Below are the band gaps of 11 crystals that contain gallium. They were calculated with PW91. The program was GPAW. All structures had already been relaxed with PBEsol. This is a different method from the one used for the values. Mean atomic mass comes directly from the formula. The calculations do not produce it.

| crystal | structure | band gap (eV) | mean atomic mass (u) |
|---|---|---|---|
| GaIn3BiAs3 | Amm2 | 0.00 | 106 |
| GaIn2As3 | Imm2 | 0.00 | 87 |
| GaInAs2 | Cm | 0.00 | 84 |
| GaInAs2 | Pmn2_1 | 0.00 | 84 |
| Ga4As2PN | P-42m | 0.00 | 59 |
| Ga2InN3 | P3m1 | 0.53 | 49 |
| GaInBP3 | P3m1 | 0.26 | 48 |
| GaInO3 | R-3 | 1.76 | 47 |
| Sc2Al2GaInN6 | C2 | 1.82 | 34 |
| ScAl2GaO6 | R3 | 4.69 | 26 |
| Al5GaN6 | P3m1 | 3.58 | 24 |

In most cases, the crystal with the larger band gap has the lower mean atomic mass. Compare Ga2InN3 with GaInBP3. The band gap is larger for Ga2InN3 (0.53 eV against 0.26 eV). The mean atomic mass is higher for Ga2InN3 (49 u against 48 u). This runs against the tendency. The mean band gap is 3.36 eV for the 3 crystals that contain aluminium. It is 0.32 eV for all other crystals. PW91 usually gives band gaps that are smaller than those measured.